All values of density and effective electron mass in the table refer to 12 crystals of space group Fmm2 and were computed with the unnamed code at the PBEsol level.

```
crystal        density (g/cm³)  electron mass (mₑ)
La3Lu3Ga2O10             8.271                1.21
Cs4AgAu3O4               6.859                0.32
Cs4Ag3AuO4               5.894                0.37
Sc2Ag2TeSe3              4.980                0.99
Mg2ZnHgTe2S2             4.898                0.13
Zn2AlAgSe2S2             4.707                0.15
Al6Ag2As3PTe4            4.595                0.38
Cs2InAgBr3Cl3            4.582                0.20
MgCu2SiSe2S2             4.208                0.18
AlB3As2P2                3.864                0.34
Cd3BrCl3F2               3.779                0.31
Sc7AlN8                  3.696                0.40
```

The highest density in the table is found for La3Lu3Ga2O10, at 8.271 g/cm³, and the lowest for Sc7AlN8, at 3.696 g/cm³. In this set of crystals, knowing the density gives little indication of the effective electron mass. The 3 crystals that contain oxygen have a mean density of 7.008 g/cm³, while the remaining ones average 4.368 g/cm³. Sc2Ag2TeSe3 and Mg2ZnHgTe2S2 are almost equal in density, at 4.980 g/cm³ and 4.898 g/cm³, but their effective electron masses of 0.99 mₑ and 0.13 mₑ are clearly distinct.

Whether each of these crystals can actually be made cannot be decided from such calculations, and some are known only on paper.